For 7 crystals of space group R-3m that contain molybdenum, the table gives the lattice parameter c, volume per atom and density of states near the Fermi level as calculated in the unnamed code at the HSE06 level.

| crystal | c (Å) | volume per atom (Å³) | DOS within 0.2 eV of the Fermi level (states/eV per atom) |
|---|---|---|---|
| Nb2Fe3Mo | 11.27 | 13.40 | 0.8 |
| Ti3Mo2 | 14.01 | 16.17 | 0.7 |
| Zr3Mo2 | 14.87 | 19.66 | 0.7 |
| Nb2Cr3Mo | 12.44 | 14.40 | 0.6 |
| V3Mo2 | 13.80 | 13.91 | 0.6 |
| Nb2Co3Mo | 11.53 | 13.41 | 0.5 |
| Nb2V3Mo | 12.28 | 15.35 | 0.3 |

There is a tendency for the volume per atom to be larger when the lattice parameter c is larger. V3Mo2 and Nb2V3Mo run counter to this tendency. The lattice parameter c of V3Mo2 (13.80 Å) exceeds that of Nb2V3Mo (12.28 Å), whereas the volume per atom of V3Mo2 (13.91 Å³) is smaller than that of Nb2V3Mo (15.35 Å³). Zr3Mo2 has the largest lattice parameter c in the table, 14.87 Å, and Nb2Fe3Mo has the smallest lattice parameter c, 11.27 Å.